### Selected single layers: calculated band gap, electron affinity and ionisation energy

The 6 single layers below are listed with their band gap, electron affinity and ionisation energy, computed by MS2 in GPAW 26.7.0. Structures: relaxed with r2SCAN+rVV10 prior to these calculations.

| crystal | band gap (eV) | electron affinity (eV) | ionisation energy (eV) |
|---|---|---|---|
| PtSnSe4 | 1.1 | 4.6 | 5.7 |
| GeS | 2.0 | 3.4 | 5.3 |
| Ge2TeSe | 1.0 | 3.4 | 4.4 |
| MoSe2 | 1.5 | 4.0 | 5.5 |
| CoCl2 | 1.8 | 5.1 | 6.9 |
| GeH | 1.8 | 3.3 | 5.1 |

The table shows a broad positive relation between ionisation energy and electron affinity: a higher ionisation energy usually accompanies a larger electron affinity. A deviation: GeH has ionisation energy 5.1 eV and electron affinity 3.3 eV, while Ge2TeSe has ionisation energy 4.4 eV and electron affinity 3.4 eV. Although the ionisation energy of GeH is higher, its electron affinity is smaller. Crystals that contain germanium (3 in the table) average 4.9 eV in ionisation energy, against 6.0 eV for the others.